# Calculated c/a ratio and volume per atom for crystals with the hcp structure

Below are 9 crystals with the hcp structure with their c/a ratio and volume per atom. All values were calculated with PBEsol using the unnamed code.

```
crystal   c/a  volume per atom (Å³)
Lu       1.55                 27.55
Ru       1.58                 13.33
Os       1.58                 13.89
Ti       1.58                 16.73
Fe       1.58                  9.81
Tb       1.61                 28.87
Ni       1.64                 10.43
Pt       1.72                 15.14
Cd       1.90                 21.06
```

In this table the c/a ratio and the volume per atom show no clear relation. Of all the entries, Tb has the largest volume per atom, at 28.87 Å³. The smallest volume per atom, 9.81 Å³, is found for Fe.